The table below lists the maximum zone-centre phonon frequency without LO shift and lattice parameter a of 17 crystals with the hcp structure, as calculated with LDA in GPAW 26.7.0.

| crystal | max. phonon at Γ, no LO shift (cm⁻¹) | a (Å) |
|---|---|---|
| Tl | 91.8 | 3.4102 |
| Cd | 96.4 | 2.8767 |
| Hf | 111.7 | 3.1257 |
| In | 119.8 | 3.2591 |
| Y | 150.7 | 3.5379 |
| Au | 153.1 | 2.8548 |
| Zr | 168.9 | 3.1395 |
| Ag | 188.2 | 2.8303 |
| Ta | 193.2 | 2.8379 |
| Os | 224.6 | 2.7066 |
| Pd | 232.2 | 2.7027 |
| Sc | 240.8 | 3.2313 |
| Nb | 246.5 | 2.8032 |
| Rh | 258.1 | 2.6734 |
| Mg | 259.4 | 3.1423 |
| Ru | 269.5 | 2.6709 |
| V | 340.9 | 2.5426 |

A tendency can be seen in the table: a higher maximum zone-centre phonon frequency without LO shift mostly comes with a smaller lattice parameter a. Mg and Ag form an exception: with maximum zone-centre phonon frequency without LO shift values of 259.4 cm⁻¹ and 188.2 cm⁻¹, the lattice parameter a of Mg (3.1423 Å) is larger than that of Ag (2.8303 Å). Likewise, Sc has a higher maximum zone-centre phonon frequency without LO shift than Au, 240.8 cm⁻¹ as opposed to 153.1 cm⁻¹, but its lattice parameter a of 3.2313 Å is larger than that of Au, which is 2.8548 Å. The largest lattice parameter a is found for Y and the smallest for V.